The following table presents the longitudinal speed of sound, density and shear modulus of 10 crystals of space group I4mm, as calculated with PET-OMat-S using UPET 0.3.1. The mean atomic mass follows from the formula of each compound and is included for reference, not as a calculated result.

| crystal | mean atomic mass (u) | longitudinal speed of sound (km/s) | density (g/cm³) | shear modulus (GPa) |
|---|---|---|---|---|
| AlCoCu | 49.82 | 5.914 | 6.93 | 67.47 |
| CaZn3Ga | 61.19 | 3.966 | 5.22 | 19.83 |
| AlCoNi | 48.20 | 5.918 | 6.93 | 61.17 |
| BaFe2AsP | 70.98 | 4.741 | 6.14 | 44.25 |
| LaRhSn3 | 119.59 | 3.629 | 7.75 | 21.01 |
| Pt3W4 | 188.66 | 4.221 | 19.76 | 63.33 |
| Fe4CoNi5Ru2 | 64.83 | 5.818 | 9.22 | 90.44 |
| Cs2SnICl5 | 76.52 | 2.011 | 3.40 | 4.28 |
| CdRhGe3 | 86.64 | 3.611 | 7.49 | 14.58 |
| TaW2Si3Ge3 | 94.53 | 5.833 | 10.56 | 135.16 |

The shear modulus ranges from 4.28 GPa for Cs2SnICl5 to 135.16 GPa for TaW2Si3Ge3. The table shows a tendency for the longitudinal speed of sound to increase along with the shear modulus, such that crystals with a higher shear modulus mostly have a higher longitudinal speed of sound. One deviation concerns Fe4CoNi5Ru2 and AlCoNi. The shear modulus is higher for Fe4CoNi5Ru2, at 90.44 GPa against 61.17 GPa, but the longitudinal speed of sound of Fe4CoNi5Ru2, 5.818 km/s, is lower than that of AlCoNi, 5.918 km/s.